**Computed minimum optical phonon frequency, density, lattice parameter a and band gap for a set of crystals of space group R-3m**

Each of the 12 crystals of space group R-3m in this table has its minimum optical phonon frequency, density, lattice parameter a and band gap from a revPBE calculation run in SIESTA 5.4.2.

```json
[
  {"crystal": "ZrGeN2", "min. optical phonon at Γ (cm⁻¹)": -151.3, "density (g/cm³)": 5.940, "a (Å)": 3.2978, "band gap (eV)": 0.2},
  {"crystal": "ScInN2", "min. optical phonon at Γ (cm⁻¹)": 124.7, "density (g/cm³)": 6.207, "a (Å)": 3.3079, "band gap (eV)": 1.8},
  {"crystal": "Al4C3", "min. optical phonon at Γ (cm⁻¹)": 166.0, "density (g/cm³)": 2.894, "a (Å)": 3.3668, "band gap (eV)": 1.3},
  {"crystal": "Ca2N", "min. optical phonon at Γ (cm⁻¹)": 166.6, "density (g/cm³)": 2.148, "a (Å)": 3.6223, "band gap (eV)": 0.0},
  {"crystal": "CsNaF2", "min. optical phonon at Γ (cm⁻¹)": 85.0, "density (g/cm³)": 3.838, "a (Å)": 3.8627, "band gap (eV)": 5.6},
  {"crystal": "SrHfP2", "min. optical phonon at Γ (cm⁻¹)": 95.6, "density (g/cm³)": 5.870, "a (Å)": 3.9364, "band gap (eV)": 0.0},
  {"crystal": "AgBiS2", "min. optical phonon at Γ (cm⁻¹)": 60.0, "density (g/cm³)": 6.727, "a (Å)": 4.0931, "band gap (eV)": 0.6},
  {"crystal": "NaBiS2", "min. optical phonon at Γ (cm⁻¹)": 87.3, "density (g/cm³)": 4.811, "a (Å)": 4.1251, "band gap (eV)": 1.5},
  {"crystal": "TlBiS2", "min. optical phonon at Γ (cm⁻¹)": 35.5, "density (g/cm³)": 6.813, "a (Å)": 4.2185, "band gap (eV)": 0.7},
  {"crystal": "KBiS2", "min. optical phonon at Γ (cm⁻¹)": 68.0, "density (g/cm³)": 4.451, "a (Å)": 4.2189, "band gap (eV)": 1.4},
  {"crystal": "CdPbSe2", "min. optical phonon at Γ (cm⁻¹)": 47.4, "density (g/cm³)": 7.153, "a (Å)": 4.2880, "band gap (eV)": 0.6},
  {"crystal": "SrAg4Bi2", "min. optical phonon at Γ (cm⁻¹)": 33.4, "density (g/cm³)": 8.453, "a (Å)": 4.9701, "band gap (eV)": 0.0}
]
```

Across the table, minimum optical phonon frequencies run from -151.3 cm⁻¹ for ZrGeN2 to 166.6 cm⁻¹ for Ca2N. Sorting the table by minimum optical phonon frequency reveals a broad trend: crystals with a higher minimum optical phonon frequency mostly have a lower density. ScInN2 and KBiS2 do not fit the pattern. The minimum optical phonon frequency of ScInN2, 124.7 cm⁻¹, is higher than that of KBiS2, 68.0 cm⁻¹, but its density is higher: 6.207 g/cm³ versus 4.451 g/cm³. CdPbSe2 and ZrGeN2 likewise do not follow the rule. The minimum optical phonon frequency of CdPbSe2 is 47.4 cm⁻¹ and thus higher than that of ZrGeN2 at -151.3 cm⁻¹, whereas the density of CdPbSe2, 7.153 g/cm³, is higher than that of ZrGeN2, 5.940 g/cm³. Imaginary phonon frequencies appear in the table as negative numbers. Any such entry means the structure, as shown, is not stable.